# Comparison of films that contain nitrogen by calculated electron affinity and band gap

For 7 films that contain nitrogen, the electron affinity and band gap were calculated with PBEsol using GPAW, and the results are given in the table. The calculations were carried out on structures that had already been relaxed with r2SCAN.

```
crystal	crystal structure	film	electron affinity (eV)	band gap (eV)
Si2N2O(010)	Cmc2_1	8.3 Å	3.1	3.20
BN(10-10)	wurtzite	4.4 Å	1.4	4.38
LiSi2N3(110)	Cmc2_1	9.2 Å	1.7	3.63
NaNO2(100)	Imm2	8.9 Å	3.1	2.23
AlN(001)	rock salt	10.1 Å	1.2	3.73
B3P2N(100)	Imm2	6.0 Å	4.6	0.89
B4PN3(010)	Cm	6.8 Å	4.4	1.14
```

The band gap is largest for BN(10-10) (4.38 eV) and smallest for B3P2N(100) (0.89 eV). Crystals with a larger band gap tend to have a smaller electron affinity. Counter to the trend, BN(10-10) shows an electron affinity of 1.4 eV, which is larger than the 1.2 eV found for AlN(001), even though BN(10-10) has the larger band gap (4.38 eV against 3.73 eV).